Calculations with LDA in VASP give the lattice parameter a and density of states near the Fermi level for the 11 crystals of space group P-3m1 that contain carbon in the table below. Note the difference in origin: the mean atomic mass follows from the formula, while the other values were calculated.

| crystal | a (Å) | mean atomic mass (u) | DOS within 0.2 eV of the Fermi level (states/eV per atom) |
|---|---|---|---|
| Ti4Nb2CN | 2.925 | 50.4 | 0.94 |
| Ti4Ta2CN | 2.926 | 72.4 | 0.95 |
| TaMoC2 | 2.963 | 75.2 | 0.56 |
| Ti3CN2 | 2.978 | 30.6 | 0.37 |
| TaCrWC | 2.981 | 107.2 | 0.81 |
| Nb2VCN2 | 3.054 | 46.1 | 0.60 |
| HfTaC2 | 3.158 | 95.9 | 0.29 |
| Hf3CN2 | 3.190 | 95.9 | 0.26 |
| ZrNb2C3 | 3.194 | 52.2 | 0.31 |
| ZrHf2CN2 | 3.201 | 81.4 | 0.27 |
| Zr3CN2 | 3.236 | 52.3 | 0.30 |

The density of states near the Fermi level ranges from 0.26 states/eV per atom for Hf3CN2 up to 0.95 states/eV per atom for Ti4Ta2CN. As a rule of thumb, a higher density of states near the Fermi level goes with a smaller lattice parameter a in this table, with some exceptions.

One exception: Zr3CN2 has a higher density of states near the Fermi level than Hf3CN2 (0.30 states/eV per atom against 0.26 states/eV per atom), while its lattice parameter a is larger (3.236 Å against 3.190 Å). The series Ti3CN2 0.37 states/eV per atom, Zr3CN2 0.30 states/eV per atom, Hf3CN2 0.26 states/eV per atom differs in one element only, taken from successive rows of one group. The density of states near the Fermi level falls at every step. If we take the 3 crystals that contain hafnium, their density of states near the Fermi level averages 0.27 states/eV per atom. For the rest of the table the average is 0.60 states/eV per atom.